**Volume per atom and density for a set of crystals that contain oxygen**

We report the volume per atom and density of 12 crystals that contain oxygen, calculated at the MACE-MPA-0+D3(BJ) level with MACE 0.3.16. The mean atomic mass is set by the formula, not by the calculations.

```
crystal             mean atomic mass (u)  volume per atom (Å³)  density (g/cm³)
MgO (Pm-3n)                           20                14.551              2.3
Si2N2O (Cmc2_1)                       20                11.897              2.8
BaSnP2O8 (C2/m)                       37                14.453              4.3
Ca2TiGeO6 (P4/mmm)                    30                11.073              4.4
TaSbO5 (I4mm)                         55                18.773              4.8
MgTa2O6 (Amm2)                        54                17.246              5.2
LaMgScO4 (I4mm)                       39                12.269              5.3
LaCuO2 (R-3m)                         59                18.045              5.4
BaSrZr2O6 (I4mm)                      50                14.893              5.6
Zn3Sn5O8 (P4mm)                       57                16.772              5.7
TaAsO4 (Cmmm)                         53                12.289              7.2
GdAlO3 (R-3c)                         46                10.295              7.5
```

At the two ends of the volume per atom range sit TaSbO5, with 18.773 Å³, and GdAlO3, with 10.295 Å³. As a general tendency, the mean atomic mass is higher in crystals whose volume per atom is larger.

Compare MgO and GdAlO3: the volume per atom is larger for MgO (14.551 Å³ against 10.295 Å³), while the mean atomic mass of MgO is lower (20 u against 46 u). With almost equal volumes per atom of 14.551 Å³ and 14.453 Å³, MgO and BaSnP2O8 still differ clearly in mean atomic mass: 20 u against 37 u.